The following table contains the band gap and formation energy of 14 crystals that contain lithium. These values were obtained by calculation with PBEsol, run in VASP 6.6.1.

```
crystal,band gap (eV),formation energy (eV/atom)
NaLiTa2O6 (Pmm2),2.157,-2.71
CsLiNb2O6 (P4/mmm),1.394,-2.44
LiCdPO4 (Pnma),3.316,-2.12
LiInW2O6 (Fm-3m),0.000,-1.88
Li4Sn2S5O (Cm),1.745,-1.03
LiNiSO (R3m),0.000,-1.00
LiNbS3 (R3c),0.607,-0.96
NaLiS2 (C2/m),1.364,-0.87
Li2TaVSe6 (R3),0.286,-0.71
LiPd2Sn (Heusler),0.000,-0.66
Li2TaNbP2I2 (P-6m2),0.000,-0.48
Li3Ag (I4/mmm),0.000,-0.13
LiMg7 (P-6m2),0.000,-0.02
LiC (zinc blende),0.000,2.58
```

No crystal in the table exceeded LiC in formation energy (2.58 eV/atom), and none fell below NaLiTa2O6 (-2.71 eV/atom). On the whole, where the band gap was larger, the formation energy was lower. This tendency did not hold for NaLiS2 and LiInW2O6. Although NaLiS2 had the larger band gap (1.364 eV against 0.000 eV), its formation energy of -0.87 eV/atom was higher than the -1.88 eV/atom of LiInW2O6. Averaged over the 6 crystals that contain oxygen, the formation energy was -1.86 eV/atom, and over the remaining ones -0.16 eV/atom.